The table below lists the formation energy and mean nearest-neighbour distance of 11 crystals of three elements, calculated with AM05 in SIESTA. The mean atomic mass needs no calculation of this kind, since it is fixed by the formula of each crystal.

```
crystal                formation energy (eV/atom)  mean atomic mass (u)  mean nearest-neighbour distance (Å)
LiAlSn (half-Heusler)                      -0.139                 50.88                                2.777
Mn3CuF8 (P2/m)                             -2.185                 31.70                                2.019
Cd3PbTe4 (Amm2)                            -0.260                131.85                                2.875
AgAsO2 (C2)                                -0.675                 53.70                                1.925
Zn5Cd3O8 (Pm)                              -1.328                 49.51                                1.996
Ti4Al7Co (Imm2)                            -0.412                 36.61                                2.698
Cu6Te5Se (Cm)                               0.148                 91.52                                2.521
ScGaN2 (P3m1)                              -1.203                 35.67                                1.993
In2Ag2Sb (Cm)                               0.068                113.43                                3.004
AgSbO3 (R-3c)                              -0.761                 55.53                                2.099
Au2GeSe3 (Imm2)                             0.080                117.25                                2.491
```

On the whole, the formation energy follows the mean atomic mass. Where the mean atomic mass is higher, the formation energy is usually higher too. Not every pair follows it, however. For Cd3PbTe4 the mean atomic mass is 131.85 u and for Cu6Te5Se it is 91.52 u, so Cd3PbTe4 has the higher mean atomic mass, but its formation energy of -0.260 eV/atom is lower than the 0.148 eV/atom found for Cu6Te5Se. The formation energy ranges from -2.185 eV/atom for Mn3CuF8 to 0.148 eV/atom for Cu6Te5Se.